Maximum zone-centre phonon frequency without LO shift, elastic constant C13, volume per atom and elastic constant C44 of crystals of three elements

The maximum zone-centre phonon frequency without LO shift, elastic constant C13, volume per atom and elastic constant C44 of 11 crystals of three elements are collected here. Each value is the result of a calculation with PET-OMat-S in UPET.

| crystal | structure | max. phonon at Γ, no LO shift (cm⁻¹) | C13 (GPa) | volume per atom (Å³) | C44 (GPa) |
|---|---|---|---|---|---|
| TiWC | P3m1 | 672 | 135 | 12.664 | 88 |
| Hf2W2C3 | R-3m | 659 | 158 | 12.791 | 58 |
| Fe4Si3Pb | R3 | 404 | 84 | 13.070 | 53 |
| Ti2AlRu | Heusler | 334 | 138 | 15.411 | 58 |
| TiV3W8 | P-4m2 | 304 | 175 | 16.953 | 89 |
| NiCu2Sn | P-6m2 | 282 | 88 | 16.085 | 27 |
| Co2NiCu | P-6m2 | 279 | 104 | 11.080 | 59 |
| Fe4Co3Ni | I4/mmm | 273 | 165 | 11.469 | 117 |
| MnNi6Pt | P4/mmm | 272 | 147 | 11.703 | 117 |
| TiCuRu2 | P4/mmm | 265 | 178 | 13.686 | 129 |
| ZrFe2Sn2 | I4/mmm | 225 | 89 | 18.927 | 39 |

As a rule here, the elastic constant C13 is higher in crystals whose elastic constant C44 is higher. Compare TiWC with Hf2W2C3. With 88 GPa against 58 GPa, TiWC has the higher elastic constant C44. Its elastic constant C13, however, is lower, at 135 GPa against 158 GPa. The elastic constant C44 ranges from 27 GPa for NiCu2Sn to 129 GPa for TiCuRu2.